The table lists density, volume per atom and effective electron mass for 9 crystals that contain nitrogen, calculated with PBE in VASP. The mean atomic mass is not a calculated result. It follows from the formula.

| crystal | mean atomic mass (u) | density (g/cm³) | volume per atom (Å³) | electron mass (mₑ) |
|---|---|---|---|---|
| BaCaNCl (R3m) | 56.7 | 3.977 | 23.7 | 0.691 |
| Al2Ga2As3N (C2) | 54.0 | 4.548 | 19.7 | 0.069 |
| YScAlIn2N5 (Imm2) | 46.1 | 6.240 | 12.3 | 0.214 |
| Y3Al3InSbN8 (Pm) | 43.5 | 5.051 | 14.3 | 0.691 |
| ZnGeN2 (Pna2_1) | 41.5 | 5.869 | 11.7 | 0.168 |
| Al3In2As3N8 (Pm) | 40.5 | 5.021 | 13.4 | 0.461 |
| Al2Ga3InN6 (Cm) | 38.5 | 5.314 | 12.0 | 0.186 |
| ScGa2N3 (Cm) | 37.7 | 4.923 | 12.7 | 0.210 |
| Li10PNCl4 (Pm) | 16.0 | 1.637 | 16.2 | 0.441 |

The density ranges from 1.637 g/cm³ for Li10PNCl4 to 6.240 g/cm³ for YScAlIn2N5. Crystals with a larger volume per atom mostly have a lower density. Not every pair follows this. For Y3Al3InSbN8 the volume per atom is 14.3 Å³, for ScGa2N3 it is 12.7 Å³, yet the density of Y3Al3InSbN8, at 5.051 g/cm³, is higher than the 4.923 g/cm³ of ScGa2N3.